Density of states near the Fermi level, formation energy, density and volume per atom of crystals that contain silicon

We calculated the density of states near the Fermi level, formation energy, density and volume per atom of 8 crystals that contain silicon with WC, using GPAW. The results are listed below.

| crystal | structure | DOS within 0.2 eV of the Fermi level (states/eV per atom) | formation energy (eV/atom) | density (g/cm³) | volume per atom (Å³) |
|---|---|---|---|---|---|
| Fe6SiPb | R-3m | 0.82 | 0.0464 | 9.614 | 12.3 |
| AuSi | NiAs type | 0.39 | 0.1019 | 10.409 | 18.0 |
| VMoSi3Ge | Amm2 | 0.36 | -0.4160 | 6.240 | 13.5 |
| WSiC2 | P3m1 | 0.27 | 0.2892 | 8.470 | 11.6 |
| TaWSi2Ge2 | Cmmm | 0.25 | -0.2727 | 10.638 | 14.7 |
| SiSn | P3m1 | 0.18 | 0.1176 | 4.562 | 26.7 |
| Si3Sb4 | P-43m | 0.17 | 0.1986 | 4.988 | 27.2 |
| SrMgSi | P4/nmm | 0.10 | -0.4345 | 3.066 | 25.3 |

TaWSi2Ge2 has the highest density in the table, 10.638 g/cm³, and SrMgSi has the lowest density, 3.066 g/cm³. Crystals with a higher density mostly have a higher density of states near the Fermi level as well. The tendency does not hold for TaWSi2Ge2 and Fe6SiPb. Although TaWSi2Ge2 has a higher density (10.638 g/cm³ against 9.614 g/cm³), its density of states near the Fermi level of 0.25 states/eV per atom is lower than the 0.82 states/eV per atom of Fe6SiPb.